The table lists the band gaps of 8 crystals of space group P-6m2, calculated with PBEsol in Elk 10.4.9. The crystal structures were relaxed beforehand with PBE. The mean atomic mass follows directly from each formula and is not a calculated quantity. Measured band gaps are usually larger than those obtained with PBEsol. Some of these crystals exist only on paper. Calculations of this kind do not show which of them can be made.

| crystal | mean atomic mass (u) | band gap (eV) |
|---|---|---|
| ZrHfN2 | 74.4 | 0.00 |
| Sc2BeP2Te | 48.1 | 0.35 |
| Mg2Zn2AgAu | 80.7 | 0.00 |
| SrInP | 77.8 | 0.00 |
| Sc2BeP2Se | 40.0 | 0.45 |
| InAlN2 | 42.5 | 0.60 |
| Sc2BeP2S | 32.2 | 0.32 |
| HfTaGaCo3 | 101.0 | 0.00 |

Along Sc2BeP2S 0.32 eV, Sc2BeP2Se 0.45 eV, Sc2BeP2Te 0.35 eV, where a single element is replaced by the one below it in the same group, the band gap follows no single direction. Where the mean atomic mass is higher, the band gap is mostly smaller.

Compare InAlN2 and Sc2BeP2S. The mean atomic mass is higher for InAlN2 (42.5 u) than for Sc2BeP2S (32.2 u), while the band gap is larger for InAlN2 (0.60 eV) than for Sc2BeP2S (0.32 eV). Crystals that contain beryllium, 3 in number, show a mean band gap of 0.37 eV, while the others show 0.12 eV.